The table below lists the effective electron mass and band gap of 6 crystals of space group P-31m that contain oxygen, all calculated with PBEsol in VASP.

| crystal | electron mass (mₑ) | band gap (eV) |
|---|---|---|
| AlIn5Ag6O12 | 0.32 | 0.5 |
| SnSb2O6 | 0.35 | 1.0 |
| GeSb2O6 | 0.47 | 1.4 |
| CdPbSb4O12 | 0.32 | 1.8 |
| ZnPbSb4O12 | 0.32 | 1.8 |
| PbSb2O6 | 0.40 | 1.9 |

Looking at band gap alone, PbSb2O6 leads with 1.9 eV, and AlIn5Ag6O12 trails with 0.5 eV. No clear pattern links band gap and effective electron mass among these crystals. Consider GeSb2O6 1.4 eV, SnSb2O6 1.0 eV, PbSb2O6 1.9 eV. One element moves down its group at each step, but the band gap goes up at some steps and down at others. With PBEsol, calculated band gaps tend to fall below the measured values.